**Calculated volume per atom and band gap of crystals that contain arsenic**

This table gives calculated volume per atom and band gap for 6 crystals that contain arsenic. The calculations used SCAN+rVV10 and were run in VASP 6.6.1. As a quantity determined by the formula, the mean atomic mass is not among the calculated results.

\begin{tabular}{lrrrr}
\hline
crystal & structure & mean atomic mass (u) & volume per atom (Å³) & band gap (eV) \\
\hline
As2H2C9S2Cl2 & P-1 & 23.2 & 15.7 & 0.97 \\
Al5GaAs6 & P-4m2 & 54.5 & 22.7 & 1.67 \\
GaAs & zinc blende & 72.3 & 22.5 & 0.75 \\
Sr2TiTaNi2As4 & C222 & 82.1 & 20.1 & 0.00 \\
MoAs & WC type & 85.4 & 15.8 & 0.00 \\
SrTaNiAs2 & I-4m2 & 95.4 & 20.2 & 0.00 \\
\hline
\end{tabular}

There is a general tendency for the mean atomic mass to be lower when the band gap is larger. Compared with As2H2C9S2Cl2, Al5GaAs6 has a larger band gap (1.67 eV versus 0.97 eV) but a higher mean atomic mass (54.5 u versus 23.2 u), contrary to the general pattern.